Comparing maximum atomic spin moment and formation energy among crystals that contain cobalt

For 15 crystals that contain cobalt, we collect here the maximum atomic spin moment and formation energy as calculated with PBE using GPAW. Only the mean atomic mass is not computed here. It is fixed by the formula of each crystal.

| crystal | structure | max. spin moment of an atom (μB) | formation energy (eV/atom) | mean atomic mass (u) |
|---|---|---|---|---|
| CdCo2O3 | C2/m | 2.4 | −0.667 | 46.4 |
| MnFeCoS4 | Imma | 2.7 | −0.442 | 42.6 |
| Al6Co3AgRu2 | P-3m1 | 0.6 | −0.474 | 54.1 |
| InCoAu2Bi | P3m1 | 1.7 | 0.175 | 155.3 |
| FeCoO3 | R-3 | 3.3 | −1.065 | 32.6 |
| RbKCo2F6 | Fm-3m | 2.5 | −2.133 | 35.6 |
| TiFeCoNi | P4mm | 2.1 | −0.176 | 55.3 |
| InCo4P | P-6m2 | 1.2 | 0.162 | 63.6 |
| CoNiSi2 | Pmm2 | 0.4 | −0.449 | 43.4 |
| MnCoNi2 | F-43m | 3.1 | 0.068 | 57.8 |
| Co4Ni3Cu5 | Pmm2 | 1.8 | 0.085 | 60.8 |
| Zr2CoNi2RuSi4 | C222 | 0.5 | −0.787 | 57.2 |
| CoPb2TeO6 | Fm-3m | 2.5 | −0.940 | 69.7 |
| Al3CoNiIr | P4mm | 0.6 | −0.707 | 65.1 |
| FeCoNiPd | P31m | 2.9 | 0.039 | 70.0 |

The largest maximum atomic spin moment in the table belongs to FeCoO3 (3.3 μB), and the smallest to CoNiSi2 (0.4 μB). Within this table, the maximum atomic spin moment and the mean atomic mass show no clear relation to each other. The mean maximum atomic spin moment is 2.8 μB among the 4 crystals that contain iron and 1.6 μB among the rest.